This table holds calculated formation energy, Debye temperature and bulk modulus for 12 crystals that contain tin. I ran the calculations in UPET at the PET-OMAD-S level. The column with the mean atomic mass is taken from the formula, not from the calculations.

```
crystal,structure,mean atomic mass (u),formation energy (eV/atom),elastic Debye temperature (K),bulk modulus (GPa)
Cs2HgSnTe4,I-42m,136.9,-0.582,117,15.5
KSn2AsBr2,P-6m2,85.2,-0.768,162,30.8
Si2Ge4SnPb,I-4,84.1,0.104,257,58.7
AgAu2PdSn16,P2,125.4,-0.131,130,59.3
Cu2HgSnTeSeS2,Cm,89.6,-0.238,203,60.9
Si4GeSn3,Pm-3m,67.6,0.288,282,72.6
Si8Sn3C,Cm,49.4,0.154,397,81.7
Si3Ge3SnC,P3m1,54.1,0.203,408,84.8
YPd2Sn,Heusler,105.1,-0.905,216,115.5
Si6SnC3,Cm,32.3,0.401,558,124.6
Ti4PdPt3Si3Sn,R3m,90.5,-0.863,350,158.4
Si7SnC8,F-43m,25.7,-0.074,908,200.6
```

The formation energy ranges from -0.905 eV/atom for YPd2Sn to 0.401 eV/atom for Si6SnC3. I find that a higher formation energy usually goes with a lower mean atomic mass here. One deviation concerns Si4GeSn3 and Si7SnC8: with 0.288 eV/atom against -0.074 eV/atom, Si4GeSn3 has the higher formation energy, yet its mean atomic mass, 67.6 u, is higher than the 25.7 u of Si7SnC8. Averaged over the 3 crystals that contain palladium, the formation energy is -0.633 eV/atom. For the rest it is -0.057 eV/atom.